The table lists the maximum atomic spin moment and gap between filled and empty levels of 6 point defects in crystals that contain sulfur. All values come from calculations with DD-r2SCANH in VASP 6.6.1. The calculations use crystal structures relaxed beforehand with another method, r2SCAN.

| crystal | crystal structure | defect | max. spin moment of an atom (μB) | gap between filled and empty levels (eV) |
|---|---|---|---|---|
| SnS2 | Fd-3m | 6.25% Fe | 2.51 | 2.13 |
| CuCSN | R3m | 25% Co | 1.87 | 3.34 |
| CdS | wurtzite | Ge-doped, cell of 48 atoms | 0.55 | 1.66 |
| BiAs2S4 | P1 | Te-doped, cell of 28 atoms | 0.42 | 0.96 |
| Ga2Ag2TeS3 | C2 | As-doped, cell of 32 atoms | 0.25 | 0.00 |
| CdCu2GeS4 | Pmn2_1 | Br-doped, cell of 32 atoms | 0.24 | 0.95 |

As a rule, the gap between filled and empty levels is larger where the maximum atomic spin moment is larger, with some exceptions. Against the trend, the gap between filled and empty levels of SnS2 with 6.25% Fe is smaller than that of CuCSN with 25% Co, 2.13 eV against 3.34 eV, although its maximum atomic spin moment is larger, 2.51 μB against 1.87 μB. Of all entries, SnS2 with 6.25% Fe has the largest maximum atomic spin moment (2.51 μB) and Br-doped CdCu2GeS4 the smallest maximum atomic spin moment (0.24 μB).